# Crystals that contain strontium: minimum direct gaps

The minimum direct gaps shown here for 7 crystals that contain strontium were not measured but calculated, with vdW-DF-C09 as implemented in SIESTA 5.4.2. Structural relaxation had been carried out separately, with PBE, prior to these calculations. The mean atomic mass given in the table was not a result of the calculations but followed directly from the chemical formula.

```
crystal                mean atomic mass (u)  minimum direct gap (eV)
Sr2CaTi2O7 (I4mm)                      35.3                    2.174
Sr2ZrTiO6 (I4/m)                       41.0                    2.608
Sr2ZrSnO6 (Amm2)                       48.1                    2.501
Sr2HfTiO6 (Fm-3m)                      49.8                    2.433
Sr2HfTiO6 (Amm2)                       49.8                    3.277
Ba3SrNb2O9 (P6_3/mmc)                  55.3                    3.314
BaSrHf2O6 (I-42m)                      67.8                    3.772
```

A tendency was apparent for the minimum direct gap to be larger in crystals whose mean atomic mass was higher. This did not hold for Sr2HfTiO6 (Fm-3m) and Sr2ZrTiO6. The mean atomic mass of Sr2HfTiO6 (Fm-3m), 49.8 u, exceeded that of Sr2ZrTiO6, 41.0 u, but the minimum direct gap of Sr2HfTiO6 (Fm-3m) was smaller, at 2.433 eV against 2.608 eV. Among these crystals, Sr2CaTi2O7 had the smallest minimum direct gap (2.174 eV) and BaSrHf2O6 the largest (3.772 eV).